### Crystals of space group F-43m that contain platinum: lattice parameter a and density of states near the Fermi level

Listed below are the lattice parameter a and density of states near the Fermi level of 14 crystals of space group F-43m that contain platinum. All values were calculated with LDA using GPAW.

```
crystal   a (Å)  DOS within 0.2 eV of the Fermi level (states/eV per atom)
Li2GaPt   5.942                                                        0.3
Li2AlPt   5.946                                                        0.3
TiAlCuPt  6.037                                                        0.4
TaMnAlPt  6.072                                                        0.9
NbAlCuPt  6.137                                                        0.6
TaAlCuPt  6.138                                                        0.5
Li2PtSb   6.220                                                        0.3
Li2InPt   6.224                                                        0.3
LiZnPtSn  6.234                                                        0.3
LiAgPtSn  6.331                                                        0.3
LiMgPtSn  6.350                                                        0.3
ScAlCdPt  6.443                                                        0.4
LuCu4Pt   6.826                                                        0.6
YCu4Pt    6.884                                                        0.6
```

The density of states near the Fermi level and the lattice parameter a do not appear to be related in any clear way here. The series Li2AlPt 5.946 Å, Li2GaPt 5.942 Å, Li2InPt 6.224 Å follows one element down its group, yet the lattice parameter a does not move in one direction. YCu4Pt has the largest lattice parameter a of the table, 6.884 Å, and Li2GaPt the smallest, 5.942 Å.